Calculated Fermi velocity, maximum atomic spin moment and degree of spin polarisation near the Fermi level of crystals that contain antimony

All values in the table were calculated with PBEsol using GPAW 26.7.0. They cover the Fermi velocity, maximum atomic spin moment and degree of spin polarisation near the Fermi level of 7 crystals that contain antimony.

\begin{tabular}{lrrrr}
\hline
crystal & structure & mean Fermi velocity (×10⁵ m/s) & max. spin moment of an atom (μB) & degree of spin polarisation (\%) \\
\hline
FeNiSbBr & P3m1 & 1.8 & 2.03 & 64.38 \\
VCrSb2 & P-3m1 & 2.5 & 2.53 & 41.12 \\
VCdSb2 & R3m & 2.8 & 1.69 & 22.99 \\
Cr2SbCl & R-3m & 3.4 & 3.45 & 73.04 \\
MnSiSb2 & P3m1 & 4.0 & 3.40 & 36.50 \\
CrPdSb2 & P-3m1 & 5.1 & 2.71 & 9.78 \\
MnPd2Sb & Heusler & 5.4 & 3.80 & 13.97 \\
\hline
\end{tabular}

The highest Fermi velocity belongs to MnPd2Sb and the lowest Fermi velocity to FeNiSbBr. Across the table, maximum atomic spin moment and Fermi velocity largely rise together. Cr2SbCl and CrPdSb2 do not follow this: Cr2SbCl has the larger maximum atomic spin moment (3.45 μB against 2.71 μB), but its Fermi velocity is lower (3.4 ×10⁵ m/s against 5.1 ×10⁵ m/s).